Table of formation energy and band gap for crystals of space group P6_3mc

Calculations with PBEsol, run in Quantum ESPRESSO, provide the formation energy and band gap of the 14 crystals of space group P6_3mc below. The mean atomic mass listed here derives from the formula and needs no calculation.

| crystal | formation energy (eV/atom) | mean atomic mass (u) | band gap (eV) |
|---|---|---|---|
| SrNiO3 | −1.778 | 38.9 | 1.164 |
| Cd4TeSe3 | −0.499 | 101.8 | 0.476 |
| MnFe4W | 0.011 | 77.0 | 0.000 |
| Al5AsC3 | −0.030 | 27.3 | 0.000 |
| TiAlMoC | −0.578 | 45.7 | 0.000 |
| HgZnTe2 | −0.231 | 130.3 | 0.000 |
| MgHgS2 | −0.791 | 72.3 | 0.666 |
| MgScPtSi | −0.767 | 73.1 | 0.000 |
| Al5C3N | −0.365 | 20.5 | 0.736 |
| RePbO3 | −1.153 | 88.3 | 0.000 |
| KMgAs | −0.469 | 46.1 | 0.330 |
| TiTaC2 | −0.248 | 63.2 | 0.000 |
| BaReO3 | −2.013 | 74.3 | 0.000 |
| CrN | −0.748 | 33.0 | 0.000 |

In these crystals, the band gap does not follow the formation energy in any clear way. No crystal here exceeds MnFe4W in formation energy (0.011 eV/atom), and none falls below BaReO3 (−2.013 eV/atom).